Crystals that contain antimony and their calculated density, net spin moment per atom and volume per atom

Below are the density, net spin moment per atom and volume per atom of 8 crystals that contain antimony. They were calculated with PBEsol. The program was VASP 6.6.1. Mean atomic mass comes directly from the formula. The calculations do not produce it.

```
crystal      structure  mean atomic mass (u)  density (g/cm³)  net moment per atom (μB)  volume per atom (Å³)
MnPtSb        P4_2/mmc                 123.9             10.4                       1.4                 19.82
FeNiSb           P-62m                  78.8              9.0                       0.7                 14.53
CrSb2           I4/mcm                  98.5              8.4                       0.6                 19.40
Mn2CoNiSb2         R3m                  78.5              8.2                       1.2                 15.99
YbMn2Sb2         P-3m1                 105.3              7.4                       0.0                 23.75
AlRuSb2O6         C2/m                  46.8              6.7                       0.1                 11.64
FeSbSe3            R3c                  82.9              6.2                       0.0                 22.11
LiNi3AgSbO8        R3m                  38.6              6.0                       0.2                 10.77
```

Crystals with a larger volume per atom mostly have a higher mean atomic mass as well. Compare Mn2CoNiSb2 with FeNiSb. The volume per atom is larger for Mn2CoNiSb2 (15.99 Å³ against 14.53 Å³). The mean atomic mass is lower for Mn2CoNiSb2 (78.5 u against 78.8 u). This runs against the tendency.